Using Quantum ESPRESSO 7.5 with PBEsol, the surface energy and work function were calculated for each of 13 films that contain copper, and the table records the results.

| crystal | crystal structure | film | surface energy (J/m²) | work function (eV) |
|---|---|---|---|---|
| Cu2GeSe3(100) | Imm2 | 8.0 Å | 0.36 | 5.063 |
| CuF2(010) | P2_1/c | 9.3 Å | 0.53 | 7.182 |
| Sr2CuO3(001) | Immm | 12.5 Å | 0.65 | 2.138 |
| Ca2CuO3(001) | Immm | 6.0 Å | 0.86 | 2.647 |
| CuPtSn2(010) | Pnnm | 7.0 Å | 1.07 | 4.202 |
| NiCuAgSn(110) | F-43m | 6.5 Å | 1.14 | 4.643 |
| Sc2CuGeN4(11-20) | P-6m2 | 5.1 Å | 1.18 | 4.124 |
| YCu2Ge2(100) | I4/mmm | 4.0 Å | 1.47 | 4.273 |
| Al4CuRu(100) | P2_1/m | 8.2 Å | 1.58 | 4.474 |
| NiCu5(110) | P4/mmm | 3.6 Å | 2.00 | 4.921 |
| ZrCuSi2(100) | P4/nmm | 5.5 Å | 2.15 | 4.284 |
| CoCu(11-20) | WC type | 8.6 Å | 2.35 | 4.554 |
| Ni2Cu(100) | I4/mmm | 4.9 Å | 2.47 | 4.511 |

Knowing the work function of a crystal in this set did not tell us much about its surface energy. The crystals CuPtSn2(010) and ZrCuSi2(100) had nearly the same work function, 4.202 eV and 4.284 eV, but clearly different surface energies, 1.07 J/m² and 2.15 J/m². Reading down the column, we found the largest work function for CuF2(010) (7.182 eV) and the smallest work function for Sr2CuO3(001) (2.138 eV).